### Results for films that contain molybdenum: surface energy and mean nearest-neighbour distance

In this round I calculated surface energy and mean nearest-neighbour distance for 9 films that contain molybdenum using UPET 0.3.1 with PET-OMat-S, and I list the values here.

| crystal | crystal structure | film | surface energy (J/m²) | mean nearest-neighbour distance (Å) |
|---|---|---|---|---|
| W3Mo2(010) | Fmmm | 6.8 Å | 3.1 | 2.68 |
| NbWMo(010) | Fmm2 | 11.3 Å | 2.7 | 2.72 |
| RuMo(11-20) | R-3m | 8.3 Å | 2.5 | 2.59 |
| NiMoO4(110) | Cmcm | 14.1 Å | 2.3 | 1.82 |
| CrMoSi2(001) | P2_1 | 14.1 Å | 2.1 | 2.40 |
| AgMo(010) | P2_1/m | 12.3 Å | 1.7 | 2.57 |
| Mo5As4(110) | I4/m | 13.7 Å | 0.8 | 2.53 |
| SrMoGeO6(11-20) | P312 | 7.7 Å | 0.7 | 1.90 |
| Ba3MoO6(010) | C2/m | 6.0 Å | 0.5 | 2.13 |

As far as I can see, the mean nearest-neighbour distance tends to follow the surface energy: where the surface energy is higher, the mean nearest-neighbour distance is usually larger too. The trend does not hold for NiMoO4(110) and Mo5As4(110). Although the surface energy of NiMoO4(110) is higher (2.3 J/m² compared with 0.8 J/m²), its mean nearest-neighbour distance of 1.82 Å is smaller than the 2.53 Å of Mo5As4(110). I find the largest mean nearest-neighbour distance for NbWMo(010), at 2.72 Å, and the smallest mean nearest-neighbour distance for NiMoO4(110), at 1.82 Å.